Formation energy and mean nearest-neighbour distance, computed for crystals that contain barium

Calculations with r2SCAN in VASP 6.6.1 gave the formation energy and mean nearest-neighbour distance of 9 crystals that contain barium shown in the table.

```
crystal          structure  formation energy (eV/atom)  mean nearest-neighbour distance (Å)
Ba3Ca           Cu3Au type                      0.0448                                4.411
BaPb2            CdI2 type                     -0.6570                                3.249
Ba3GeSe4             Pm-3m                     -1.6441                                3.248
Ba2Pd4Bi3As           I4mm                     -0.6232                                2.832
BaZn2As2            I4/mmm                     -0.8136                                2.742
BaH2              P6_3/mmc                     -0.6179                                2.696
Ba3Zr2SnO9            Cmmm                     -3.2812                                2.253
BaSr3Nb2Al2O12        I4mm                     -3.2691                                2.094
BaTi2PbO6             I4mm                     -2.9994                                2.041
```

In most cases, the higher the formation energy, the larger the mean nearest-neighbour distance. One exception: formation energy is -0.6179 eV/atom for BaH2 and -1.6441 eV/atom for Ba3GeSe4, while mean nearest-neighbour distance is 2.696 Å for BaH2 and 3.248 Å for Ba3GeSe4, so the mean nearest-neighbour distance of BaH2 is smaller despite its higher formation energy. The highest formation energy in the table is that of Ba3Ca (0.0448 eV/atom), the lowest that of Ba3Zr2SnO9 (-3.2812 eV/atom). The 3 crystals that contain oxygen have a mean formation energy of -3.1832 eV/atom. For the others, the mean is -0.7185 eV/atom.